## Results on maximum atomic spin moment and gap between filled and empty levels for silver-doped crystals

For 15 silver-doped crystals, the maximum atomic spin moment and gap between filled and empty levels have been calculated with HSE06, using VASP. The results are collected in the table below. Structural relaxation had been carried out in advance with r2SCAN, and the resulting geometries were used as given.

```
crystal    crystal structure                      defect  max. spin moment of an atom (μB)  gap between filled and empty levels (eV)
MgZnSe2                I-42d  Ag-doped, cell of 32 atoms                             0.137                                     0.000
GaN              zinc blende  Ag-doped, cell of 32 atoms                             0.359                                     0.000
PtS                 P4_2/mmc  Ag-doped, cell of 32 atoms                             0.240                                     0.324
MgO                rock salt  Ag-doped, cell of 32 atoms                             0.460                                     0.539
Mg7ZnS8                 Cmmm  Ag-doped, cell of 48 atoms                             0.239                                     0.712
Mg3Zn5O8                  Cm  Ag-doped, cell of 32 atoms                             0.362                                     0.891
ZnAl2O4               spinel  Ag-doped, cell of 56 atoms                             0.501                                     0.961
Mg3MoN4               Pmn2_1  Ag-doped, cell of 32 atoms                             0.253                                     0.980
Mg2GeO4               spinel  Ag-doped, cell of 56 atoms                             0.484                                     0.995
CaCdC2O6                 R-3  Ag-doped, cell of 40 atoms                             0.536                                     1.121
TiZnO3                   R-3  Ag-doped, cell of 40 atoms                             0.538                                     1.253
Ba6Ni5O15                R32  Ag-doped, cell of 26 atoms                             1.932                                     1.780
RbCdF3      cubic perovskite  Ag-doped, cell of 35 atoms                             0.671                                     1.888
MgTi2O5                 Cmcm  Ag-doped, cell of 48 atoms                             0.527                                     2.164
SrF2                fluorite  Ag-doped, cell of 24 atoms                             0.680                                     2.702
```

On the whole, maximum atomic spin moment and gap between filled and empty levels move in the same direction across the table, although individual crystals depart from this. One departure from the trend concerns Ag-doped GaN and Ag-doped Mg7ZnS8. With a maximum atomic spin moment of 0.359 μB, Ag-doped GaN lies above Ag-doped Mg7ZnS8 at 0.239 μB, but its gap between filled and empty levels, 0.000 eV, is smaller than that of Ag-doped Mg7ZnS8, 0.712 eV.